### Calculated Young's modulus, longitudinal speed of sound, formation energy and band gap for crystals of four elements

Below are Young's modulus, longitudinal speed of sound, formation energy and band gap of 14 crystals of four elements. All values were calculated with LDA in CP2K.

```
crystal,structure,Young's modulus (GPa),longitudinal speed of sound (km/s),formation energy (eV/atom),band gap (eV)
Mg2TiSiO6,R3,271.6,9.248,-3.10,3.50
CaScSiH,P-6m2,77.4,6.268,-0.53,0.00
Si2Ge2PbC,Imm2,157.2,5.378,0.30,0.00
Rb2BiAsO6,Fm-3m,174.4,5.150,-1.23,0.00
AlIn4AsP4,Imm2,90.1,5.028,-0.28,0.67
AlGaSbAs,I2_12_12_1,95.4,4.860,-0.28,0.71
AlIn2Sb2P,I-4m2,74.1,4.314,-0.15,0.25
Cd4TeSe2S,Pmmm,87.5,4.090,-0.42,0.00
AlGaIn2Sb4,P-4m2,69.0,3.989,-0.13,0.15
ZnSnTeSe,P4/mmm,73.8,3.849,-0.24,0.00
SnPb2TeS2,C2/c,78.2,3.576,-0.44,0.00
Pb4TeSe2S,Pmmm,82.5,3.431,-0.48,0.00
GeSnTeSe,Pmm2,47.6,3.346,-0.17,0.00
Ga4TeSeS2,Pm,28.0,2.987,-0.49,1.15
```

Longitudinal speed of sound spans from 2.987 km/s for Ga4TeSeS2 to 9.248 km/s for Mg2TiSiO6. Crystals with a higher Young's modulus mostly have a higher longitudinal speed of sound, with some exceptions. One exception: the Young's modulus of AlGaSbAs is higher than that of CaScSiH, 95.4 GPa against 77.4 GPa, yet its longitudinal speed of sound, 4.860 km/s, is lower than 6.268 km/s. Young's modulus is almost the same for CaScSiH and SnPb2TeS2, 77.4 GPa and 78.2 GPa, while longitudinal speed of sound differs clearly: 6.268 km/s against 3.576 km/s. With LDA, calculated band gaps usually fall below measured values. Whether each crystal can be made is not shown by calculations of this kind, and some are known only on paper.